I ran HSE06 calculations in the unnamed code for 12 phosphorus-doped crystals. The table gives the resulting gap between filled and empty levels and maximum atomic spin moment for each of them. I took crystal structures that had already been relaxed with r2SCAN.

| crystal | crystal structure | defect | gap between filled and empty levels (eV) | max. spin moment of an atom (μB) |
|---|---|---|---|---|
| PbTiO3 | P4mm | P-doped, cell of 40 atoms | 0.35 | 0.2 |
| Y2Ti2O7 | Fd-3m | P-doped, cell of 44 atoms | 1.81 | 0.4 |
| CuPb2TeO6 | I4/m | P-doped, cell of 50 atoms | 0.95 | 0.8 |
| BiFeO3 | R3c | P-doped, cell of 30 atoms | 0.15 | 3.9 |
| MgSc2GeO6 | P2_1/c | P-doped, cell of 40 atoms | 2.14 | 0.3 |
| LiNbO3 | R3c | P-doped, cell of 40 atoms | 1.70 | 0.4 |
| InGaZnO4 | R3m | P-doped, cell of 28 atoms | 0.00 | 0.3 |
| MnCdSe2 | Cm | P-doped, cell of 32 atoms | 0.45 | 4.4 |
| ZnWO4 | P2/c | P-doped, cell of 24 atoms | 1.93 | 0.3 |
| SnO2 | I4_1/amd | P-doped, cell of 30 atoms | 1.94 | 0.5 |
| Ga2Ag2Te3S | C2 | P-doped, cell of 32 atoms | 0.42 | 0.3 |
| TiO2 | Pnma | P-doped, cell of 24 atoms | 0.93 | 0.5 |

The gap between filled and empty levels ranges from 0.00 eV for P-doped InGaZnO4 up to 2.14 eV for P-doped MgSc2GeO6. Gap between filled and empty levels does not follow maximum atomic spin moment here in any way I can make out.